Listed below are 13 crystals that contain vanadium together with their mean nearest-neighbour distance, transverse speed of sound and Young's modulus, as obtained from calculations with PET-OMat-S in UPET.

| crystal | structure | mean nearest-neighbour distance (Å) | transverse speed of sound (km/s) | Young's modulus (GPa) |
|---|---|---|---|---|
| NbV2Zn | Ama2 | 2.513 | 2.232 | 100 |
| TiVGe2 | Immm | 2.575 | 2.471 | 109 |
| Ti2TaVSi4 | Pmm2 | 2.565 | 2.543 | 109 |
| TiTaV2Si4 | Pmm2 | 2.568 | 2.622 | 120 |
| Sr2VSbO6 | Amm2 | 2.020 | 2.660 | 84 |
| Ti2VSi | P4/mmm | 2.693 | 2.871 | 111 |
| Ta2VO6 | P-42_1m | 1.952 | 3.342 | 223 |
| ZrV2H4 | I4_1/a | 1.837 | 3.360 | 167 |
| TiV2WO8 | P2 | 1.922 | 3.739 | 212 |
| TaV2WC4 | C2/m | 2.121 | 4.042 | 437 |
| HfTi2VO8 | P-1 | 1.968 | 4.331 | 271 |
| ZrTi2VSi6Ge2 | C2 | 2.551 | 4.344 | 233 |
| TaNbVN3 | P-6m2 | 2.169 | 4.630 | 520 |

The Young's modulus and the transverse speed of sound show a broad tendency to go together. Crystals with a higher Young's modulus mostly also have a higher transverse speed of sound. A counterexample is provided by TiVGe2 and Sr2VSbO6. The former has the higher Young's modulus, 109 GPa as opposed to 84 GPa, but the lower transverse speed of sound, 2.471 km/s as opposed to 2.660 km/s. The crystals TaNbVN3 and Sr2VSbO6 mark the two ends of the range in Young's modulus, with 520 GPa and 84 GPa, respectively.